Below are 10 crystals that contain phosphorus with their Poisson's ratio, minimum direct gap, longitudinal speed of sound and effective electron mass, each calculated with PBE using VASP.

```
crystal     structure  Poisson's ratio  minimum direct gap (eV)  longitudinal speed of sound (km/s)  electron mass (mₑ)
Ga2In3P5        I-4m2            0.262                      0.7                                 5.1               0.060
AlInP2          P-4m2            0.271                      1.6                                 5.8               0.155
Al4P3N          P-43m            0.261                      0.6                                 8.3               0.217
AlBP2            P3m1            0.218                      1.2                                 8.8               0.288
B4SbAsP2          R3m            0.149                      1.6                                 8.1               0.313
AlBSbP            R3m            0.222                      1.4                                 6.4               0.321
Al4As3P           R3m            0.255                      1.9                                 6.2               0.329
Al4InAs2P3        R3m            0.262                      1.7                                 6.1               0.348
KLi2PS4         I-42m            0.263                      2.5                                 5.0               0.655
KNa2PS4         I-42m            0.317                      2.6                                 4.2               0.775
```

A higher Poisson's ratio generally goes along with a lower longitudinal speed of sound in this table, although the trend is not strict. One exception involves Al4P3N and AlBSbP. The Poisson's ratio of Al4P3N (0.261) exceeds that of AlBSbP (0.222), while its longitudinal speed of sound (8.3 km/s) is higher than that of AlBSbP (6.4 km/s). The Poisson's ratio hardly differs between Al4P3N and KLi2PS4, at 0.261 and 0.263, while the longitudinal speed of sound differs clearly, at 8.3 km/s and 5.0 km/s.